### Outward shift of the neighbours, defect formation energy, maximum gap near the Fermi level and maximum shift of a host atom of nitrogen vacancies

Below are 16 nitrogen vacancies with their outward shift of the neighbours, defect formation energy, maximum gap near the Fermi level and maximum shift of a host atom. All values were calculated with r2SCAN using VASP.

| crystal | crystal structure | defect | mean outward shift of neighbours (Å) | defect formation energy (eV) | max. gap near the Fermi level (eV) | max. shift of a host atom (Å) |
|---|---|---|---|---|---|---|
| GaAlN2 | P3m1 | N vacancy (next to 1 Al and 3 Ga), cell of 31 atoms | −0.062 | 4.4 | 2.098 | 0.087 |
| ScAlInN3 | P3m1 | N vacancy (next to 3 In and 3 Sc), cell of 23 atoms | −0.001 | 3.3 | 1.609 | 0.055 |
| NaTaN2 | R-3m | N vacancy, cell of 27 atoms | 0.155 | 3.5 | 1.565 | 0.163 |
| ScN | zinc blende | N vacancy, cell of 31 atoms | 0.067 | 4.7 | 1.383 | 0.067 |
| ScInN2 | Pmm2 | N vacancy (site 2 of 6), cell of 23 atoms | 0.046 | 3.5 | 1.247 | 0.120 |
| Sc5GaN6 | Amm2 | N vacancy (site 5 of 6), cell of 23 atoms | 0.068 | 3.1 | 1.063 | 0.296 |
| MgSnN2 | R3m | N vacancy (next to 3 Mg and 1 Sn), cell of 27 atoms | 0.140 | 1.1 | 1.034 | 0.260 |
| Sr4MgZnN4 | Cmmm | N vacancy (next to 1 Mg), cell of 29 atoms | 0.027 | 1.8 | 0.937 | 0.173 |
| Si3Sn3N8 | C2 | N vacancy (site 3 of 4), cell of 27 atoms | 0.184 | 3.2 | 0.852 | 0.377 |
| YSc2InN4 | P2/m | N vacancy (next to 2 In, 3 Sc and 1 Y), cell of 31 atoms | 0.044 | 3.0 | 0.730 | 0.140 |
| YScAlN3 | Cm | N vacancy (next to 3 Al, 2 Sc and 1 Y), cell of 23 atoms | 0.081 | 3.7 | 0.590 | 0.160 |
| Sc3InN4 | Pm-3m | N vacancy (next to 6 Sc), cell of 31 atoms | 0.081 | 4.5 | 0.515 | 0.081 |
| Sc5AlN6 | P2/m | N vacancy (site 3 of 4), cell of 23 atoms | 0.062 | 4.0 | 0.475 | 0.133 |
| ScAlN2 | Cm | N vacancy (site 1 of 6), cell of 35 atoms | 0.072 | 4.5 | 0.460 | 0.096 |
| Sc3AlN4 | R-3m | N vacancy (next to 6 Sc), cell of 31 atoms | 0.057 | 4.4 | 0.349 | 0.061 |
| Sc5InN6 | P-3m1 | N vacancy (site 1 of 3), cell of 47 atoms | 0.074 | 4.1 | 0.244 | 0.079 |

Where the defect formation energy is higher, the maximum shift of a host atom is mostly smaller. The N vacancy in ScAlN2 and the N vacancy in ScAlInN3 run against this: the N vacancy in ScAlN2 has the higher defect formation energy (4.5 eV against 3.3 eV), yet its maximum shift of a host atom is larger, 0.096 Å against 0.055 Å. The N vacancy in Si3Sn3N8 and the N vacancy in Sr4MgZnN4 also run against the tendency. The defect formation energy of the N vacancy in Si3Sn3N8 is higher (3.2 eV versus 1.8 eV), but its maximum shift of a host atom is larger than that of the N vacancy in Sr4MgZnN4 (0.377 Å versus 0.173 Å). The defect formation energy of the N vacancy in ScN is the highest in the table, at 4.7 eV, and that of the N vacancy in MgSnN2 the lowest, at 1.1 eV. The 11 crystals that contain scandium have a mean defect formation energy of 3.9 eV, against 2.8 eV for the others.